# Crystals of space group P4/mmm that contain oxygen and their elastic constant C33, effective hole mass and lattice parameter a

The table lists the elastic constant C33, effective hole mass and lattice parameter a of 6 crystals of space group P4/mmm that contain oxygen, calculated with r2SCAN+rVV10 in the unnamed plane-wave code. The mean atomic mass follows from the formula alone and does not come from the calculations.

| crystal | mean atomic mass (u) | C33 (GPa) | hole mass (mₑ) | a (Å) |
|---|---|---|---|---|
| MgHfAl2O6 | 35.3 | 402 | 1.8 | 3.588 |
| CaHfAl2O6 | 36.9 | 417 | 0.8 | 3.628 |
| SrHfAl2O6 | 41.6 | 408 | 1.7 | 3.670 |
| HfAl2PbO6 | 53.6 | 371 | 0.5 | 3.681 |
| ZrTiPb2O6 | 64.9 | 327 | 0.5 | 5.690 |
| ScPb2SbO6 | 67.7 | 306 | 0.6 | 5.713 |

The elastic constant C33 is highest for CaHfAl2O6 and lowest for ScPb2SbO6. There is a tendency for the lattice parameter a to be smaller where the elastic constant C33 is higher. CaHfAl2O6 and MgHfAl2O6 run against this tendency. CaHfAl2O6 has the higher elastic constant C33 of the two (417 GPa against 402 GPa), yet its lattice parameter a is larger (3.628 Å against 3.588 Å). Averaged over the 3 crystals that contain lead, the elastic constant C33 is 335 GPa, against 409 GPa for the rest. The elastic constant C33 does not change in one direction along the series MgHfAl2O6 402 GPa, CaHfAl2O6 417 GPa, SrHfAl2O6 408 GPa, in which a single element moves down its group.